For 7 rhenium-doped crystals that contain tungsten I calculated the distance to the site's neighbours, change in volume per atom and substitution energy with MACE-MPA-0, using MACE. The results are in the table.

```
crystal	crystal structure	defect	mean distance to neighbours (Å)	change in volume (%)	substitution energy (eV)
HfW2	cubic Laves	Re-doped, cell of 24 atoms	2.689	-0.475	-0.41
NbWSi4	C2/m	Re-doped, cell of 36 atoms	2.635	-1.167	0.31
WMoSi3Ge	P4mm	Re-doped, cell of 24 atoms	2.632	-0.482	0.46
WMoSi4	P2	Re-doped, cell of 36 atoms	2.625	-0.255	0.22
W2MoSi6	C222	Re-doped, cell of 36 atoms	2.624	-0.234	0.79
WSi2	I4/mmm	Re-doped, cell of 27 atoms	2.616	-0.322	0.15
WSBr	F-43m	Re-doped, cell of 24 atoms	2.370	-0.236	0.40
```

Re-doped HfW2 had the largest distance to the site's neighbours in the table (2.689 Å), and Re-doped WSBr had the smallest distance to the site's neighbours (2.370 Å). There was a general tendency for a larger change in volume per atom to go with a smaller distance to the site's neighbours. This did not hold for Re-doped HfW2 compared with Re-doped NbWSi4. With a larger change in volume per atom of -0.475 % against -1.167 %, Re-doped HfW2 still had a larger distance to the site's neighbours, 2.689 Å against 2.635 Å. Defect energies were computed for neutral defects, with atoms exchanged with the pure elements.